Calculated values of volume per atom and density follow for 15 crystals of space group I-42d. Method: SevenNet-0+D3(BJ). Program: SevenNet. Unlike the other columns, mean atomic mass follows from the formula alone.

\begin{tabular}{lrrr}
\hline
crystal & volume per atom (Å³) & mean atomic mass (u) & density (g/cm³) \\
\hline
MgSiN2 & 10.5 & 20.10 & 3.167 \\
Zn2SiO4 & 11.6 & 31.83 & 4.562 \\
Zn2GeO4 & 12.3 & 38.20 & 5.144 \\
Zn2SnO4 & 12.3 & 44.78 & 6.030 \\
InAlN2 & 12.8 & 42.45 & 5.494 \\
CuBS2 & 13.7 & 34.62 & 4.184 \\
LiBS2 & 14.6 & 20.47 & 2.329 \\
SiO2 & 14.8 & 20.03 & 2.248 \\
AuBS2 & 15.4 & 67.97 & 7.316 \\
GaCuS2 & 18.3 & 49.35 & 4.469 \\
AgGaS2 & 21.2 & 60.43 & 4.727 \\
ZnSnP2 & 22.4 & 61.51 & 4.560 \\
MgSnP2 & 24.6 & 51.24 & 3.453 \\
CdGeAs2 & 25.3 & 83.72 & 5.493 \\
GaCuTe2 & 26.8 & 97.12 & 6.013 \\
\hline
\end{tabular}

Of the crystals listed, GaCuTe2 has the largest volume per atom (26.8 Å³). The smallest belongs to MgSiN2 (10.5 Å³). As a rule, though with exceptions, a crystal with a larger volume per atom here also has a higher mean atomic mass. SiO2 and Zn2GeO4 are an exception. The volume per atom of SiO2, 14.8 Å³, exceeds that of Zn2GeO4, 12.3 Å³, yet the mean atomic mass of SiO2 is lower: 20.03 u against 38.20 u. Taking the 3 crystals that contain gallium, the volume per atom averages 22.1 Å³, against 15.9 Å³ for the remainder.